## Distance to the site's neighbours and change in volume per atom across point defects in crystals that contain selenium

The table lists 11 point defects in crystals that contain selenium with their distance to the site's neighbours and change in volume per atom. All values come from PBE+D3(BJ) calculations run in Quantum ESPRESSO 7.5.

```
crystal    crystal structure                                                                defect  mean distance to neighbours (Å)  change in volume (%)
SeO2                  Pmc2_1                                             N-doped, cell of 24 atoms                           1.7356                   0.3
BiSe                   P-3m1                                                              16.7% Sb                           2.9185                  −1.4
SnSeS                 P6_3mc  As-doped, +1.6% biaxial strain in the (0001) plane, cell of 24 atoms                           2.7086                  −3.2
Ga4TeSe2S               P3m1                                                                 25% P                           2.3021                  −2.0
Bi2Se3                  R-3m                      4.76% Cl, −1% biaxial strain in the (0001) plane                           2.9285                   0.5
Sn2SeS3                 P3m1                                            As-doped, cell of 24 atoms                           2.7288                  −0.3
Se                    P3_121                                                              5.56% Sb                           2.6640                   0.4
GaSe                P6_3/mmc   I-doped, +2.4% biaxial strain in the (0001) plane, cell of 32 atoms                           2.8002                   0.0
InSe                     R3m                                            Zn-doped, cell of 28 atoms                           2.5145                  −1.8
TeSe                  P3_221   I-doped, +1.6% biaxial strain in the (0001) plane, cell of 24 atoms                           3.0466                   1.4
Bi3Se4                  R-3m                                                                 25% S                           2.9613                  −2.8
```

The distance to the site's neighbours and the change in volume per atom do not track each other here. Knowing one tells you little about the other. In the table, I-doped TeSe has the largest change in volume per atom. That value is 1.4 %. At the other end sits As-doped SnSeS, with −3.2 %. Now split the table. 3 crystals contain sulfur. Their mean change in volume per atom is −1.8 %. The others average −0.4 %. Compare As-doped SnSeS and As-doped Sn2SeS3. Their distance to the site's neighbours is nearly the same, 2.7086 Å and 2.7288 Å. Their change in volume per atom is clearly different, −3.2 % and −0.3 %.